Here we look at 8 films with (001) faces. For each one, the table gives the work function and mean nearest-neighbour distance, calculated with r2SCAN using VASP.

```
crystal,crystal structure,film,work function (eV),mean nearest-neighbour distance (Å)
Ti3CN2(001),I4/mmm,19.1 Å,2.91,2.102
LaNiSi2(001),Cmcm,8.2 Å,3.79,2.517
InN(001),rock salt,11.6 Å,4.29,2.319
AlMoB(001),Cmcm,4.6 Å,4.32,2.136
FeSi(001),P2_13,11.1 Å,4.34,2.290
HoBi(001),rock salt,6.3 Å,4.74,3.188
TiIrSi2(001),P2_1/m,6.0 Å,4.99,2.392
PdF2(001),rutile,8.7 Å,5.39,2.000
```

The largest work function belongs to PdF2(001) (5.39 eV), and the smallest to Ti3CN2(001) (2.91 eV). The work function does not follow the mean nearest-neighbour distance in any clear way for these crystals.